## The volumes per atom of crystals of space group P4/m

The values in the table below are the volumes per atom of 11 crystals of space group P4/m, calculated with PBE using GPAW. The column with the mean atomic mass needs no calculation, as it is fixed by the formula.

| crystal | mean atomic mass (u) | volume per atom (Å³) |
|---|---|---|
| Cs2GePbI6 | 130.7 | 47.1 |
| Cs2CdSnI6 | 125.8 | 46.2 |
| MgHf11Si8 | 110.6 | 18.2 |
| Y4GaPd4Bi | 106.0 | 22.2 |
| Y4Pd4SiBi | 101.8 | 22.0 |
| Na2CuSbI6 | 99.3 | 37.8 |
| Na2LiSbI6 | 93.6 | 39.9 |
| MgZr11Si8 | 62.6 | 18.6 |
| Sr2TiSnO6 | 43.8 | 13.0 |
| Na2TaNbO6 | 41.6 | 12.2 |
| MgTi11Si8 | 38.8 | 15.4 |

The largest volume per atom belongs to Cs2GePbI6 and the smallest volume per atom belongs to Na2TaNbO6, with values of 47.1 Å³ and 12.2 Å³. The volume per atom and the mean atomic mass broadly go together here, so that a larger volume per atom usually comes with a higher mean atomic mass. An example that does not follow the pattern is Na2LiSbI6, whose volume per atom of 39.9 Å³ exceeds the 18.2 Å³ of MgHf11Si8, while the mean atomic mass of Na2LiSbI6 (93.6 u) is lower than that of MgHf11Si8 (110.6 u).

Since PBE usually gives volumes slightly larger than measured, the densities it gives are slightly too low.